Indium-doped crystals and their calculated change in volume per atom and distance to the site's neighbours

The following table reports the change in volume per atom and distance to the site's neighbours of 7 indium-doped crystals. All values were computed at the HSEsol level with the unnamed code.

```
crystal   crystal structure                      defect  change in volume (%)  mean distance to neighbours (Å)
Al3Rh2Ru             P4/mmm  In-doped, cell of 24 atoms                   2.2                            2.628
ZrO2                 P2_1/c  In-doped, cell of 48 atoms                   0.6                            2.216
MgGeN2               Pna2_1  In-doped, cell of 32 atoms                   2.8                            2.091
CoPtO2                 R-3m  In-doped, cell of 28 atoms                   4.2                            2.070
Ag3Au                I4/mmm  In-doped, cell of 32 atoms                   0.7                            2.907
Sc4C3                 I-43d  In-doped, cell of 28 atoms                   0.5                            2.263
BiFeO3                  R3c  In-doped, cell of 40 atoms                   2.3                            2.130
```

The data indicate an inverse tendency: where the change in volume per atom is larger, the distance to the site's neighbours is mostly smaller. An exception is In-doped Al3Rh2Ru: its change in volume per atom (2.2 %) is larger than that of In-doped ZrO2 (0.6 %), yet its distance to the site's neighbours (2.628 Å) is larger than that of In-doped ZrO2 (2.216 Å). The change in volume per atom is largest for In-doped CoPtO2 (4.2 %) and smallest for In-doped Sc4C3 (0.5 %).